**Calculated volume per atom, maximum zone-centre phonon frequency without LO shift and minimum optical phonon frequency of crystals that contain copper**

For 10 crystals that contain copper, the table reports volume per atom, maximum zone-centre phonon frequency without LO shift and minimum optical phonon frequency as obtained from calculations with PET-OMat-S. These calculations were carried out in UPET. The mean atomic mass requires no calculation beyond the formula of each crystal.

| crystal | structure | volume per atom (Å³) | max. phonon at Γ, no LO shift (cm⁻¹) | mean atomic mass (u) | min. optical phonon at Γ (cm⁻¹) |
|---|---|---|---|---|---|
| CrInCuRu | P4mm | 15.387 | 214.6 | 82.86 | 138.17 |
| Al2Cu | P-3m1 | 14.652 | 338.8 | 39.17 | 105.40 |
| Al2CoCu | Pmn2_1 | 12.591 | 369.5 | 44.11 | 96.50 |
| Co2NiCu | R-3m | 11.059 | 277.9 | 60.03 | 94.54 |
| Al3Ni3CuPt | P4mm | 12.448 | 343.6 | 64.46 | 80.62 |
| La2Ni5Cu5 | Amm2 | 14.850 | 291.3 | 74.08 | 74.29 |
| InCu2Au | P4/mmm | 15.798 | 178.2 | 109.72 | 59.70 |
| Al4CuAg | Cmmm | 17.944 | 333.1 | 46.56 | 56.82 |
| CuW | P4/nmm | 14.326 | 224.0 | 123.69 | 21.96 |
| Cu5Au4Sn3 | P3m1 | 17.153 | 149.7 | 121.81 | -30.57 |

Of the crystals listed, Al2CoCu has the highest maximum zone-centre phonon frequency without LO shift, at 369.5 cm⁻¹. The lowest maximum zone-centre phonon frequency without LO shift belongs to Cu5Au4Sn3, at 149.7 cm⁻¹. In most cases, a higher mean atomic mass goes with a lower maximum zone-centre phonon frequency without LO shift. The trend does not hold for Al3Ni3CuPt relative to Al4CuAg. The mean atomic mass is higher for Al3Ni3CuPt (64.46 u) than for Al4CuAg (46.56 u). The maximum zone-centre phonon frequency without LO shift of Al3Ni3CuPt (343.6 cm⁻¹) is nonetheless higher than that of Al4CuAg (333.1 cm⁻¹). Crystals that contain aluminium number 4 in this table. Their mean maximum zone-centre phonon frequency without LO shift is 346.2 cm⁻¹, compared with 222.6 cm⁻¹ for the others. A negative value in the phonon table marks an imaginary frequency. Its presence means that this form of the structure is not stable.